**Crystals of four elements: calculated formation energy, Poisson's ratio and electronic permittivity**

Below are 6 crystals of four elements. Their formation energy, Poisson's ratio and electronic permittivity come from PBEsol calculations carried out in VASP.

```
crystal               formation energy (eV/atom)  Poisson's ratio  electronic relative permittivity
AlAgSeS (I2_12_12_1)                       −0.66             0.41                              6.71
CsKB6H6 (F-43m)                            −0.29             0.33                              2.89
Mg3ZnSi2O8 (P-3m1)                         −2.64             0.32                              3.09
ZnAlAsSe (R3m)                             −0.55             0.28                              8.47
CsRb3I2Br2 (I4mm)                          −1.73             0.27                              3.24
VCu3Se3S (R3m)                             −0.51             0.26                              8.48
```

Among these crystals, Mg3ZnSi2O8 has the lowest formation energy, −2.64 eV/atom, while that of CsKB6H6 is highest, −0.29 eV/atom. Sorting the crystals by formation energy gives no clear pattern in their electronic permittivity. Of the crystals listed, 3 contain selenium. Their mean formation energy is −0.57 eV/atom, compared with −1.55 eV/atom for the others.